**Computed distance to the site's neighbours and change in volume per atom across point defects in crystals that contain oxygen**

Here are calculated values for 12 point defects in crystals that contain oxygen, covering distance to the site's neighbours and change in volume per atom, obtained with PET-OMat-S using UPET.

| crystal | crystal structure | defect | mean distance to neighbours (Å) | change in volume (%) |
|---|---|---|---|---|
| MgZnO2 | P4/mmm | 25% In | 2.2393 | 7.5 |
| Si3GeO8 | Pmmm | 4.17% Cl | 2.1262 | 3.6 |
| ZnGeO3 | R3c | In-doped, cell of 40 atoms | 2.1440 | 3.4 |
| Mg2CdO3 | Immm | 6.67% F | 2.3672 | 2.0 |
| InGaZnO4 | R3m | Ca-doped, cell of 28 atoms | 2.3416 | 1.1 |
| CaMoO4 | I4_1/a | 6.25% N | 1.7967 | 0.4 |
| BaSnO3 | cubic perovskite | Nb-doped, cell of 40 atoms | 2.0328 | 0.1 |
| CdSnO3 | R32 | Ag-doped, cell of 30 atoms | 2.3762 | -0.1 |
| TiSiO4 | P2 | N-doped, cell of 36 atoms | 1.8268 | -0.3 |
| La3SbO3 | C2/m | 16.7% Ge | 3.8067 | -0.3 |
| MnRh2O4 | spinel | Fe-doped, cell of 28 atoms | 2.0826 | -0.5 |
| ScBiO3 | R3c | Mn-doped, cell of 30 atoms | 2.0944 | -1.1 |

There is no obvious connection between the distance to the site's neighbours and the change in volume per atom across these crystals. MgZnO2 with 25% In has the largest change in volume per atom in the table at 7.5 %, while Mn-doped ScBiO3 has the smallest at -1.1 %. Si3GeO8 with 4.17% Cl and Mn-doped ScBiO3 have nearly the same distance to the site's neighbours (2.1262 Å and 2.0944 Å), yet their change in volume per atom differs clearly, at 3.6 % and -1.1 %. Splitting the table, the 3 crystals that contain zinc come to a mean change in volume per atom of 4.0 %, and the others to 0.4 %.